Below are 9 films with (010) faces with their surface energy, band gap and mean nearest-neighbour distance. All values were calculated in VASP at the PBEsol level.

| crystal | crystal structure | film | surface energy (J/m²) | band gap (eV) | mean nearest-neighbour distance (Å) |
|---|---|---|---|---|---|
| MgIn2(010) | C2/m | 6.5 Å | 0.7 | 0.0 | 3.1561 |
| TaNbW2Mo2(010) | Amm2 | 6.8 Å | 3.2 | 0.0 | 2.7119 |
| Al2CdSnSb4(010) | Cm | 9.0 Å | 0.5 | 0.3 | 2.6957 |
| NbW3(010) | Cmmm | 9.0 Å | 3.3 | 0.0 | 2.6954 |
| TaAl2Pt(010) | Pmc2_1 | 5.7 Å | 2.4 | 0.0 | 2.5964 |
| Ga3SbAsP(010) | Imm2 | 4.1 Å | 0.5 | 0.8 | 2.3905 |
| CuAgS(010) | Cmcm | 6.7 Å | 0.4 | 0.5 | 2.2373 |
| ScInN2(010) | Pmc2_1 | 12.2 Å | 1.4 | 1.2 | 2.0745 |
| Sc3AlN4(010) | C2/m | 7.7 Å | 2.9 | 0.6 | 2.0366 |

There is a general tendency here for a larger band gap to go with a smaller mean nearest-neighbour distance. Compare Al2CdSnSb4(010) with TaAl2Pt(010): Al2CdSnSb4(010) has the larger band gap (0.3 eV against 0.0 eV) but the larger mean nearest-neighbour distance (2.6957 Å against 2.5964 Å).